Calculations with LDA in CP2K give the volume per atom, density and elastic constant C44 listed below for 12 crystals of the Cu3Au type.

```json
[
  {"crystal": "ZnNi3", "volume per atom (Å³)": 10.6, "density (g/cm³)": 9.473, "C44 (GPa)": 125.5},
  {"crystal": "YGa3", "volume per atom (Å³)": 18.1, "density (g/cm³)": 6.840, "C44 (GPa)": 45.2},
  {"crystal": "YAl3", "volume per atom (Å³)": 18.2, "density (g/cm³)": 3.873, "C44 (GPa)": 70.0},
  {"crystal": "Ni3Ge", "volume per atom (Å³)": 10.6, "density (g/cm³)": 9.750, "C44 (GPa)": 125.7},
  {"crystal": "Ag3Hg", "volume per atom (Å³)": 17.2, "density (g/cm³)": 12.664, "C44 (GPa)": 46.9},
  {"crystal": "Mn3Ge", "volume per atom (Å³)": 11.2, "density (g/cm³)": 8.780, "C44 (GPa)": 144.7},
  {"crystal": "CaPb3", "volume per atom (Å³)": 27.2, "density (g/cm³)": 10.092, "C44 (GPa)": 25.7},
  {"crystal": "Ti3Hg", "volume per atom (Å³)": 16.5, "density (g/cm³)": 8.677, "C44 (GPa)": 69.2},
  {"crystal": "LaPb3", "volume per atom (Å³)": 28.1, "density (g/cm³)": 11.234, "C44 (GPa)": 33.7},
  {"crystal": "La3Pb", "volume per atom (Å³)": 30.9, "density (g/cm³)": 8.395, "C44 (GPa)": 31.1},
  {"crystal": "YIn3", "volume per atom (Å³)": 23.0, "density (g/cm³)": 7.833, "C44 (GPa)": 33.8},
  {"crystal": "CaCd3", "volume per atom (Å³)": 22.8, "density (g/cm³)": 6.878, "C44 (GPa)": 29.5}
]
```

The highest elastic constant C44 in the table belongs to Mn3Ge, at 144.7 GPa, and the lowest to CaPb3, at 25.7 GPa. On the whole, a higher elastic constant C44 goes together with a smaller volume per atom in this table. The tendency does not hold for every pair. For YAl3, the elastic constant C44 is higher than for Ag3Hg (70.0 GPa and 46.9 GPa), but the volume per atom is larger (18.2 Å³ and 17.2 Å³). A further exception is LaPb3. Its elastic constant C44 of 33.7 GPa is higher than the 29.5 GPa of CaCd3, yet its volume per atom, 28.1 Å³, is larger than that of CaCd3 (22.8 Å³). The series YAl3 70.0 GPa, YGa3 45.2 GPa, YIn3 33.8 GPa exchanges one element for the next heavier member of its group. At each step, the elastic constant C44 becomes smaller. Separating the 3 crystals that contain lead from the rest gives a mean elastic constant C44 of 30.2 GPa for the former and 76.7 GPa for the latter.